Calculated maximum atomic spin moment and volume per atom for crystals that contain indium

The numbers below are calculated, not measured. They give maximum atomic spin moment and volume per atom for 10 crystals that contain indium, from PBE runs in VASP 6.6.1.

```
crystal     structure  max. spin moment of an atom (μB)  volume per atom (Å³)
Mn2InCu3       Cmc2_1                              3.79                  14.7
Sc5Cr2In4        Pbam                              2.87                  21.2
Cr13Ga7In6       R-3m                              2.47                  16.3
TaIn6Fe6       P6/mmm                              2.33                  16.9
Lu12V3In2      I4/mmm                              2.31                  25.9
MnIn4           Im-3m                              2.29                  24.3
In3Co2Si        Fd-3m                              0.00                  16.2
Ca3In7Ni2        Cmmm                              0.00                  24.7
V9Ga3InCo3         Pm                              0.00                  13.4
In3TlNi6     P6_3/mmc                              0.00                  15.7
```

I see no clear link between volume per atom and maximum atomic spin moment in this table. A similar volume per atom doesn't mean a similar maximum atomic spin moment. MnIn4 has 24.3 Å³ and Ca3In7Ni2 has 24.7 Å³, yet their maximum atomic spin moments are 2.29 μB and 0.00 μB.

PBE usually gives volumes slightly larger than measured. So the densities come out slightly too low.